For 10 point defects in crystals that contain tin, I calculated the gap between filled and empty levels and distance to the site's neighbours with HSE06 in the unnamed code. The results are in the table below.

| crystal | crystal structure | defect | gap between filled and empty levels (eV) | mean distance to neighbours (Å) |
|---|---|---|---|---|
| Sr2SnO4 | Cmce | Ge-doped, cell of 28 atoms | 4.601 | 1.9215 |
| SnO2 | rutile | 12.5% Pd | 2.807 | 2.0007 |
| CdSiSnO5 | C2/c | In-doped, cell of 32 atoms | 1.246 | 2.0142 |
| Ca2SnO4 | Pbam | Pb-doped, cell of 28 atoms | 3.838 | 2.1842 |
| CdSnO3 | Pnma | 4.17% Se | 1.653 | 2.4529 |
| BaSnO3 | cubic perovskite | 16.7% S | 1.265 | 2.4607 |
| ZnAg2SnS4 | I-42m | Se-doped, cell of 32 atoms | 1.306 | 2.5856 |
| SnTe | rock salt | Ge-doped, cell of 32 atoms | 0.000 | 2.9173 |
| Cd2Sn2Sb3P | C2 | 12.5% Bi | 0.000 | 2.9769 |
| Sn3PbTe4 | Cmmm | Cl-doped, cell of 32 atoms | 0.000 | 3.2290 |

In the table, Cl-doped Sn3PbTe4 has the largest distance to the site's neighbours and Ge-doped Sr2SnO4 the smallest distance to the site's neighbours, with values of 3.2290 Å and 1.9215 Å respectively. Crystals with a larger distance to the site's neighbours tend, on the whole, to have a smaller gap between filled and empty levels.

This does not hold for CdSnO3 with 4.17% Se and In-doped CdSiSnO5. The distance to the site's neighbours of CdSnO3 with 4.17% Se is larger, at 2.4529 Å against 2.0142 Å, but its gap between filled and empty levels is larger, at 1.653 eV against 1.246 eV. The 6 crystals that contain oxygen have a mean distance to the site's neighbours of 2.1724 Å, the others one of 2.9272 Å.